For 10 crystals of space group R32, we calculated the effective electron mass and shear modulus with PBEsol in the unnamed code, and the results are listed in the table.

```
crystal       electron mass (mₑ)  shear modulus (GPa)
BaSc2B2O7                  0.628                 16.1
YAlO3                      0.484                 77.9
WTeO6                      0.479                 98.3
ScGaO3                     0.441                 84.0
Cs12Br5Cl3O2               0.369                  6.6
ScInO3                     0.347                 70.0
AlGaO3                     0.315                119.6
AlInO3                     0.261                 89.6
ZnSnO3                     0.185                 56.1
CdSnO3                     0.152                 48.9
```

The highest shear modulus in the table belongs to AlGaO3, at 119.6 GPa, and the lowest to Cs12Br5Cl3O2, at 6.6 GPa. The shear modulus and the effective electron mass of these crystals do not follow each other in any clear way. If we split the table, the 3 crystals that contain aluminium average 95.7 GPa in shear modulus, and the rest average 54.3 GPa.